**Crystals of space group Pn-3m: formation energy and lattice parameter a**

In this section we look at 9 crystals of space group Pn-3m, whose formation energy and lattice parameter a were calculated with PET-MAD-S 1.6 in UPET 0.3.1 and are given in the table below.

| crystal | formation energy (eV/atom) | a (Å) |
|---|---|---|
| Hg3P2 | 0.512 | 6.28 |
| Hg3As2 | 0.367 | 6.48 |
| Hg3Sb2 | 0.296 | 6.85 |
| Zn3As2 | -0.056 | 5.85 |
| Zn3P2 | -0.102 | 5.64 |
| Cu2S | -0.113 | 4.92 |
| Au2S | -0.113 | 5.30 |
| Cd2H3F | -0.195 | 5.19 |
| Cd2HF3 | -1.736 | 5.35 |

We can see a general tendency here: where the formation energy is higher, the lattice parameter a is mostly larger as well. Looking closely, Cu2S and Cd2HF3 do not fit the pattern. The formation energy is -0.113 eV/atom for Cu2S and -1.736 eV/atom for Cd2HF3, while the lattice parameter a is 4.92 Å for Cu2S and 5.35 Å for Cd2HF3, so the lattice parameter a of Cu2S is smaller. Splitting the table into the 3 crystals that contain mercury and those that do not, we find mean values of the formation energy of 0.392 eV/atom and -0.386 eV/atom respectively. Of the crystals in the table, Hg3P2 has the highest formation energy, 0.512 eV/atom, and Cd2HF3 the lowest, -1.736 eV/atom. Consider Hg3P2 0.512 eV/atom, Hg3As2 0.367 eV/atom, Hg3Sb2 0.296 eV/atom. Here one element moves down its group of the periodic table, and the formation energy drops steadily from one member to the next.